Films that contain sulfur compared by minimum direct gap, ionisation energy and electron affinity

For 15 films that contain sulfur, the minimum direct gap, ionisation energy and electron affinity given here were computed with HSE06@PBE, using GPAW 26.7.0. Atomic positions and cells were taken from a prior relaxation with PBEsol.

| crystal | crystal structure | film | minimum direct gap (eV) | ionisation energy (eV) | electron affinity (eV) |
|---|---|---|---|---|---|
| Mg3HgTe3S(11-20) | P3m1 | 4.5 Å | 3.15 | 6.121 | 2.970 |
| InS(001) | Pnnm | 3.9 Å | 2.22 | 5.929 | 3.827 |
| Zn2SeS(11-20) | P3m1 | 5.8 Å | 3.61 | 6.775 | 3.165 |
| ZnS(110) | zinc blende | 3.8 Å | 3.99 | 6.910 | 2.915 |
| Cs2HfS3(010) | P2_1/m | 3.9 Å | 3.68 | 5.253 | 1.585 |
| MgCdS2(110) | P4/mmm | 15.9 Å | 2.20 | 5.405 | 4.262 |
| Sr2MgB2S6(100) | C2/m | 14.5 Å | 2.56 | 5.121 | 2.562 |
| MgZnS2(11-20) | R3m | 5.8 Å | 3.92 | 6.862 | 2.940 |
| Zn3Se2S(100) | Cmc2_1 | 11.7 Å | 3.19 | 6.592 | 3.399 |
| Cd2TeS(110) | – | 9 Å, S at the surface | 1.69 | 5.950 | 4.258 |
| Te8S(100) | C2 | 7.4 Å | 1.30 | 5.066 | 3.818 |
| ZnCdSeS(11-20) | R3m | 10.0 Å | 2.49 | 6.314 | 3.821 |
| Ga2SeS2(010) | Cc | 13.1 Å | 2.49 | 6.674 | 4.233 |
| KBiS2(11-20) | R-3m | 6.1 Å | 1.36 | 4.599 | 3.243 |
| GeSnTeS(11-20) | R3m | 4.2 Å | 1.86 | 5.167 | 3.612 |

On the whole, the minimum direct gap follows the ionisation energy. Where the ionisation energy is higher, the minimum direct gap is usually larger too. Not every pair follows it, however. For Ga2SeS2(010) the ionisation energy is 6.674 eV and for Cs2HfS3(010) it is 5.253 eV, so Ga2SeS2(010) has the higher ionisation energy, but its minimum direct gap of 2.49 eV is smaller than the 3.68 eV found for Cs2HfS3(010). A near match in ionisation energy (5.121 eV for Sr2MgB2S6(100), 5.066 eV for Te8S(100)) does not carry over to the minimum direct gap, which is 2.56 eV for Sr2MgB2S6(100) and 1.30 eV for Te8S(100). The highest ionisation energy in the set belongs to ZnS(110) (6.910 eV), and the lowest belongs to KBiS2(11-20) (4.599 eV).